The maximum atomic spin moment, distance to the site's neighbours and gap between filled and empty levels of 17 point defects in crystals that contain magnesium follow, all computed in the unnamed code with r2SCAN.

| crystal | crystal structure | defect | max. spin moment of an atom (μB) | mean distance to neighbours (Å) | gap between filled and empty levels (eV) |
|---|---|---|---|---|---|
| Mg3BN3 | P6_3/mmc | Ge-doped, cell of 56 atoms | 0.19 | 1.7597 | 0.580 |
| Mg2HfGeO6 | R3 | Bi-doped, cell of 40 atoms | 0.18 | 2.2269 | 0.479 |
| MgZnO2 | Pmc2_1 | Ag-doped, cell of 32 atoms | 0.32 | 2.2059 | 0.260 |
| MgSnO3 | R-3 | 25% Al | 0.17 | 1.9422 | 0.000 |
| Mg2PN3 | Cmc2_1 | Ag-doped, cell of 48 atoms | 0.25 | 2.2624 | 0.181 |
| MgTe | R3m | Bi-doped, cell of 42 atoms | 0.32 | 2.9009 | 0.474 |
| MgGeO3 | R-3 | Cu-doped, cell of 40 atoms | 0.68 | 2.1151 | 0.000 |
| MgCN2 | R-3m | In-doped, cell of 64 atoms | 0.26 | 2.3841 | 0.402 |
| Mg2SiO4 | P-3m1 | 12.5% In | 0.28 | 2.0293 | 0.048 |
| MgVO3 | Cmcm | Fe-doped, cell of 40 atoms | 3.69 | 1.7271 | 0.000 |
| MgTi2O5 | Cmcm | Ag-doped, cell of 48 atoms | 0.48 | 2.2344 | 0.853 |
| Mg3ZnO4 | Pm-3m | Cu-doped, cell of 32 atoms | 0.69 | 2.1313 | 0.820 |
| Mg2GaCuSe4 | I-42m | As-doped, cell of 40 atoms | 0.25 | 2.4802 | 0.102 |
| Mg2ZrO4 | I-42d | 6.25% N | 0.64 | 2.0648 | 2.040 |
| MgGeSnO5 | Amm2 | N-doped, cell of 48 atoms | 0.67 | 2.0317 | 2.006 |
| MgO | wurtzite | 4.17% N | 0.62 | 2.0519 | 1.458 |
| Mg2SiSnO6 | R3 | Al-doped, cell of 70 atoms | 0.05 | 1.9206 | 0.000 |

The table shows no consistent connection between gap between filled and empty levels and distance to the site's neighbours. At the top in distance to the site's neighbours stands Bi-doped MgTe with 2.9009 Å, at the bottom Fe-doped MgVO3 with 1.7271 Å.